For 17 point defects in crystals that contain arsenic, we calculated the outward shift of the neighbours and defect formation energy with SevenNet-l3i5, using SevenNet. The results are collected in the table below.

```
crystal       crystal structure                                                                       defect  mean outward shift of neighbours (Å)  defect formation energy (eV)
ZrAs                   P6_3/mmc                                          As-on-Zr antisite, cell of 32 atoms                                 −0.03                         5.342
Al4As3P                    Pmm2  Al-on-P antisite, −2.4% biaxial strain in the (001) plane, cell of 32 atoms                                  0.16                         3.396
AlGa2AsP2                  P3m1                                                 As vacancy, cell of 23 atoms                                 −0.17                         3.379
LiGaAsI                     R3m                                           I-on-Li antisite, cell of 28 atoms                                  0.36                         1.949
AlAs                zinc blende                                          Al-on-As antisite, cell of 32 atoms                                  0.09                         1.838
Ga8In2Sb5As5                 Cm                                   As vacancy (site 5 of 5), cell of 39 atoms                                 −0.43                         1.738
B3AsP2                     Pmm2                                    B vacancy (site 3 of 4), cell of 23 atoms                                 −0.01                         1.521
AlGa3Sb2As2                Pmm2                                   Ga vacancy (site 2 of 3), cell of 31 atoms                                 −0.26                         1.398
Al3Ga5As8                  P3m1                            As-on-Al antisite (site 3 of 3), cell of 48 atoms                                  0.04                         1.395
Ca3Ag3AsP2                  P-6                          P vacancy (next to 6 Ag and 3 Ca), cell of 26 atoms                                 −0.05                         1.390
Al3Sb2As                   P3m1                            Sb-on-As antisite (site 2 of 2), cell of 48 atoms                                  0.13                         0.555
GaAs                zinc blende                                          As-on-Ga antisite, cell of 32 atoms                                  0.07                         0.409
In2SbAs                    P3m1                                          Sb-on-As antisite, cell of 36 atoms                                  0.12                         0.194
Ga4As3P                   P-43m                                           As-on-P antisite, cell of 32 atoms                                  0.09                         0.144
GaIn5SbAs5                 P3m1                            Ga-on-In antisite (site 5 of 5), cell of 48 atoms                                 −0.11                        −0.091
MgSiAs2                   I-42d                                          Mg-on-Si antisite, cell of 32 atoms                                  0.16                        −0.289
Al2Ga2SbAs3                Amm2                                          As-on-Sb antisite, cell of 48 atoms                                 −0.14                        −0.700
```

Knowing the outward shift of the neighbours of a crystal in this set says little about its defect formation energy.

We treat the defects as neutral and take their energies with respect to exchanging atoms with the pure elements.